# Computed formation energy and band gap of crystals of space group R-3m that contain iodine

Here we turn to 16 crystals of space group R-3m that contain iodine. Their formation energy and band gap, as listed in the table, come from calculations with PBEsol performed in Quantum ESPRESSO. Only the mean atomic mass is independent of the calculations. It is obtained from the formula of each crystal.

```
crystal     formation energy (eV/atom)  band gap (eV)  mean atomic mass (u)
BaSrI2F2                        -2.686          2.207                 86.12
Ba2CuIO2                        -2.016          2.135                 82.85
K5ICl4                          -1.916          3.530                 46.42
Cs3RbI2Br2                      -1.792          3.807                112.23
Cs3RbI3Cl                       -1.737          3.682                112.54
NaIF2                           -1.730          2.442                 46.97
Ca2PI                           -1.520          1.481                 59.51
KNaI2                           -1.517          3.693                 78.97
Sr2BIN2                         -1.394          2.451                 56.83
Li4IN                           -0.725          1.652                 28.11
Ni2PI                           -0.188          0.000                 68.81
Zn2PI                           -0.185          0.000                 72.16
Co2PI                           -0.178          0.000                 68.94
Fe2PI                           -0.090          0.000                 67.39
Au2S3I                           0.025          0.000                102.84
Au2IO3                           0.050          0.000                 94.81
```

The table shows a general tendency for the formation energy to decrease with increasing band gap, even if individual crystals depart from it. A comparison of KNaI2 with Ba2CuIO2 runs the other way. With 3.693 eV against 2.135 eV, the band gap of KNaI2 is larger, while its formation energy, -1.517 eV/atom against -2.016 eV/atom, is higher. Another departure concerns Cs3RbI3Cl, whose band gap of 3.682 eV is larger than the 2.207 eV of BaSrI2F2. Even so, the formation energy of Cs3RbI3Cl (-1.737 eV/atom) is higher than that of BaSrI2F2 (-2.686 eV/atom). A mean band gap of 0.296 eV holds for the 5 crystals that contain phosphorus, and one of 2.327 eV for all other entries.